## Crystals of space group Pbam: lattice parameter c and density

The table below lists the lattice parameter c and density of 11 crystals of space group Pbam. All values were calculated with PBEsol in the unnamed plane-wave code.

```
crystal     c (Å)  density (g/cm³)
Sc2Pt3Si2  4.0270             11.0
Ca2Ir2O5   3.9132              8.8
Nb2S5      3.9110              3.2
Ca2Cr2O5   3.8700              4.3
Na2MnCl4   3.8063              2.6
Ca2Mn2O5   3.7551              4.4
Pb3O4      3.4449              9.8
Zn2SnO4    3.2648              6.4
Ca2SnO4    3.2642              4.8
Mg2SnO4    3.0760              4.9
Zn2SiO4    2.7743              5.8
```

In this table, there is no clear relation between the lattice parameter c and the density. The density of Ca2Ir2O5 is 8.8 g/cm³ and that of Nb2S5 is 3.2 g/cm³, a clear difference, even though their lattice parameter c is nearly the same (3.9132 Å and 3.9110 Å).